A table of surface energy and electron affinity for films that contain potassium

This table lists the surface energy and electron affinity of 9 films that contain potassium. The values were calculated with PBEsol in VASP.

| crystal | crystal structure | film | surface energy (J/m²) | electron affinity (eV) |
|---|---|---|---|---|
| KAgO2(010) | P2_1/c | 5.6 Å | 0.783 | 4.23 |
| KCl(001) | rock salt | 6.2 Å | 0.129 | 1.25 |
| KNbS2(11-20) | P6_3/mmc | 6.8 Å | 1.104 | 2.45 |
| KMgBi(100) | P4/nmm | 4.9 Å | 0.394 | 2.36 |
| K3SbS4(001) | I-43m | 19.2 Å | 0.248 | 3.71 |
| KLuF4(11-20) | R-3m | 7.7 Å | 0.358 | 1.33 |
| KCrS2(11-20) | R-3m | 7.2 Å | 0.636 | 3.18 |
| K4PdPt(11-20) | R-3m | 5.4 Å | 0.222 | 1.78 |
| K2PtH4(100) | I4/mmm | 5.7 Å | 0.229 | 1.79 |

The table spans values of the surface energy from 0.129 J/m² to 1.104 J/m². The top value is found for KNbS2(11-20). The bottom value is found for KCl(001). In most cases, a larger electron affinity goes with a higher surface energy. The trend does not hold for K3SbS4(001) and KNbS2(11-20). K3SbS4(001) has an electron affinity of 3.71 eV, while KNbS2(11-20) has 2.45 eV. However, K3SbS4(001) has a surface energy of 0.248 J/m², which is lower than the 1.104 J/m² of KNbS2(11-20). The mean surface energy differs between two groups. It is 0.663 J/m² for the 3 crystals that contain sulfur. It is 0.353 J/m² for the others.